Computed electron affinity, surface energy and band gap of films that contain magnesium

For 8 films that contain magnesium, I calculated the electron affinity, surface energy and band gap with PBEsol in Quantum ESPRESSO, and the results are in the table below.

| crystal | crystal structure | film | electron affinity (eV) | surface energy (J/m²) | band gap (eV) |
|---|---|---|---|---|---|
| MgTa2O6(100) | P4_2/mnm | 9.5 Å | 4.80 | 1.207 | 3.31 |
| Mg3Zn2O5(100) | C2/m | 8.7 Å | 4.04 | 2.582 | 0.17 |
| Mg4ZnO5(010) | Immm | 4.2 Å | 2.39 | 0.947 | 2.69 |
| Mg2Zn3Se2S3(11-20) | R3m | 5.9 Å | 3.43 | 0.494 | 2.62 |
| MgZnO2(100) | Pmmn | 6.0 Å | 3.94 | 1.846 | 0.98 |
| MgBeO2(11-20) | P3m1 | 13.5 Å | 1.71 | 0.559 | 3.52 |
| MgO(001) | rock salt | 10.5 Å | 1.61 | 1.014 | 3.66 |
| MgGeO3(0001) | R-3 | 13.8 Å | 2.00 | 1.018 | 3.82 |

Looking at band gap, MgGeO3(0001) comes out highest at 3.82 eV and Mg3Zn2O5(100) lowest at 0.17 eV. There is a tendency for a larger electron affinity to come with a smaller band gap. Against this, MgTa2O6(100) has a larger electron affinity than Mg2Zn3Se2S3(11-20) (4.80 eV against 3.43 eV), while its band gap is larger: 3.31 eV against 2.62 eV. On average, the band gap is 1.61 eV for the 4 crystals that contain zinc and 3.58 eV for the others.